We consider here 7 crystals of space group P2_1, whose mean nearest-neighbour distance and formation energy were computed with PBE in GPAW and are listed in the table that follows.

```
crystal,mean nearest-neighbour distance (Å),formation energy (eV/atom)
CoPdSi2,2.41,-0.39
CoAsP,2.27,-0.40
PdPtSiGe,2.48,-0.52
CsSbH2O4,1.53,-1.27
CsAsH2O4,1.51,-1.34
CsPH2O4,1.48,-1.81
HfWO4,2.07,-2.46
```

- In most cases, the crystal with the higher formation energy of a given pair is also the one with the larger mean nearest-neighbour distance.
- The tendency does not hold for CsAsH2O4 and HfWO4. Although the formation energy of CsAsH2O4 is higher (-1.34 eV/atom as against -2.46 eV/atom), its mean nearest-neighbour distance of 1.51 Å is smaller than the 2.07 Å of HfWO4.
- Of the crystals in the table, PdPtSiGe has the largest mean nearest-neighbour distance, at 2.48 Å, and CsPH2O4 the smallest, at 1.48 Å.
- A steady rise in mean nearest-neighbour distance is seen in the series CsPH2O4 1.48 Å, CsAsH2O4 1.51 Å, CsSbH2O4 1.53 Å, where only one element changes, moving down its group.

Not all of these crystals need be obtainable in practice, and calculations of this sort cannot settle the matter. Some exist only on paper.